A table of computed distance to the site's neighbours and change in volume per atom for point defects in crystals that contain cobalt

Computed values of the distance to the site's neighbours and change in volume per atom are given for 13 point defects in crystals that contain cobalt. We used HSE06 within the unnamed code.

| crystal | crystal structure | defect | mean distance to neighbours (Å) | change in volume (%) |
|---|---|---|---|---|
| CoSn2 | I4/mcm | Fe-doped, cell of 24 atoms | 2.69 | 0.016 |
| ZrCo2Si2 | I4/mmm | Na-doped, cell of 25 atoms | 2.96 | 0.988 |
| AlCo | CsCl type | Cd-doped, cell of 32 atoms | 2.53 | 2.047 |
| CoPdO2 | R-3m | Cu-doped, cell of 28 atoms | 1.92 | -0.465 |
| TiCo2 | cubic Laves | Nb-doped, cell of 24 atoms | 2.76 | 0.613 |
| V3Co | Pm-3n | W-doped, cell of 32 atoms | 2.69 | 0.878 |
| TaCo3 | Cu3Au type | 25% W | 2.50 | -1.029 |
| Hf4Co7Ge6 | Im-3m | Ni-doped, cell of 34 atoms | 2.50 | 0.549 |
| CoPtO2 | R-3m | 14.3% Ag | 2.09 | 1.072 |
| Co | fcc | 12.5% Hf | 2.63 | 14.376 |
| BaCo2Ge2 | I4/mmm | 10% Zn | 2.43 | 1.690 |
| CoSi2 | fluorite | Mo-doped, cell of 24 atoms | 2.51 | 2.678 |
| TaAlCo2 | Heusler | W-doped, cell of 32 atoms | 2.54 | -0.438 |

The change in volume per atom spans from -1.029 % for TaCo3 with 25% W to 14.376 % for Co with 12.5% Hf. We find no clear trend between the change in volume per atom and the distance to the site's neighbours.